Computed effective hole mass, effective electron mass and band gap for crystals that contain oxygen

Listed below are the effective hole mass, effective electron mass and band gap of 8 crystals that contain oxygen, as calculated with vdW-DF-cx using VASP 6.6.1. Structural relaxation was carried out with PBE before the calculations reported here. The column for the mean atomic mass contains no calculated results, since this quantity is determined by the formula.

```
crystal         structure  hole mass (mₑ)  electron mass (mₑ)  band gap (eV)  mean atomic mass (u)
KPbCO3F             P-6m2           0.722                 0.6           3.24                    46
Mg2Zn3O5              R3m           0.808                 0.2           1.31                    32
MgZnO2                 Cm           0.854                 0.3           1.89                    30
HfSi2Ge2Sn3O16       Pmm2           1.488                 0.3           1.49                    41
Mg2TiGeO6              R3           1.610                 1.3           3.13                    27
Hf3Si2Ge2SnO16       Pmm2           1.640                 0.4           1.61                    46
AlGaIn2O6              R3           1.730                 0.2           1.99                    42
NaLiTaNbO6             R3           2.496                 1.2           3.16                    40
```

The effective hole mass does not follow the effective electron mass in any clear way for these crystals.